Below are 15 films that contain caesium with their surface energy and band gap. Every value comes from a PBE calculation in CP2K.

\begin{tabular}{lrrrr}
\hline
crystal & crystal structure & film & surface energy (J/m²) & band gap (eV) \\
\hline
Cs2Ni3Se4(110) & Fmmm & 8.1 Å & 0.585 & 0.00 \\
Cs2HF(11-20) & R-3m & 8.8 Å & 0.289 & 2.36 \\
Cs2PdC2(11-20) & P-3m1 & 11.5 Å & 0.229 & 1.03 \\
Cs4RbF5(010) & C2/m & 4.3 Å & 0.227 & 4.18 \\
CsI(110) & rock salt & 13.9 Å & 0.149 & 3.17 \\
Cs2PdI2F4(100) & C2/m & 4.4 Å & 0.141 & 0.77 \\
CsRbAu2Se2(010) & Amm2 & 14.3 Å & 0.136 & 1.56 \\
Cs2CdF4(001) & I4/mmm & 22.3 Å & 0.112 & 3.96 \\
Cs2O(11-20) & R-3m & 4.2 Å & 0.109 & 0.80 \\
Cs2AgF4(001) & I4/mmm & 7.4 Å & 0.103 & 0.00 \\
CsRb(100) & P4/mmm & 7.0 Å & 0.075 & 0.00 \\
Cs2WCl6(111) & Fm-3m & 6.1 Å & 0.070 & 0.00 \\
CsTlBrCl(110) & P4mm & 13.7 Å & 0.066 & 3.31 \\
Cs2TeCl6(111) & Fm-3m & 12.5 Å & 0.063 & 2.70 \\
Cs2SnI6(111) & Fm-3m & 20.9 Å & 0.050 & 0.31 \\
\hline
\end{tabular}

The surface energy ranges from 0.050 J/m² for Cs2SnI6(111) to 0.585 J/m² for Cs2Ni3Se4(110). For these crystals, the surface energy and the band gap appear unrelated.